Listed below are 15 crystals that contain nickel with their density of states near the Fermi level, net spin moment per atom and degree of spin polarisation near the Fermi level, as obtained from PBEsol calculations in Quantum ESPRESSO. No calculation is required for the mean atomic mass, which is fixed by the formula.

| crystal | structure | DOS within 0.2 eV of the Fermi level (states/eV per atom) | net moment per atom (μB) | degree of spin polarisation (%) | mean atomic mass (u) |
|---|---|---|---|---|---|
| Mn3Zn4Ni | Cmmm | 0.687 | 1.1 | 46.17 | 60.6 |
| CoNiPt2 | R3m | 1.116 | 0.8 | 57.23 | 126.9 |
| AlCoNiRu | F-43m | 1.007 | 0.5 | 12.36 | 61.4 |
| Ni3Au | Cu3Au type | 1.685 | 0.4 | 79.42 | 93.3 |
| Co2Ni | P4/nmm | 1.077 | 1.3 | 71.93 | 58.9 |
| NiCu3 | R-3m | 0.514 | 0.0 | 10.56 | 62.3 |
| VNiAs | half-Heusler | 0.930 | 0.6 | 71.84 | 61.5 |
| CoNiGe | P3m1 | 0.774 | 0.1 | 12.89 | 63.4 |
| Fe4Co2NiPd | P4mm | 0.921 | 1.9 | 68.29 | 63.3 |
| CoNi2Pd | R3m | 1.262 | 0.8 | 71.54 | 70.7 |
| CoNi2Pd | P2/m | 1.355 | 0.9 | 78.01 | 70.7 |
| Co2NiCu | R3m | 0.860 | 0.9 | 60.83 | 60.0 |
| CoNiPdPt | Pmmm | 1.375 | 0.9 | 69.82 | 104.8 |
| Al3CoNi | R3m | 0.920 | 0.3 | 48.21 | 39.7 |
| Co2NiPt | Cmmm | 1.087 | 1.1 | 69.24 | 92.9 |

Among the listed crystals, the degree of spin polarisation near the Fermi level of Ni3Au is highest and that of NiCu3 is lowest, with 79.42 % and 10.56 % respectively. A tendency is seen for the degree of spin polarisation near the Fermi level to be higher where the density of states near the Fermi level is higher.

Against this tendency, the degree of spin polarisation near the Fermi level of CoNiPt2 (57.23 %) is lower than that of VNiAs (71.84 %), even though the density of states near the Fermi level of CoNiPt2 (1.116 states/eV per atom) is higher than that of VNiAs (0.930 states/eV per atom). Of the crystals listed, 4 contain palladium. Their mean degree of spin polarisation near the Fermi level is 71.92 %, against 49.15 % for the remaining entries.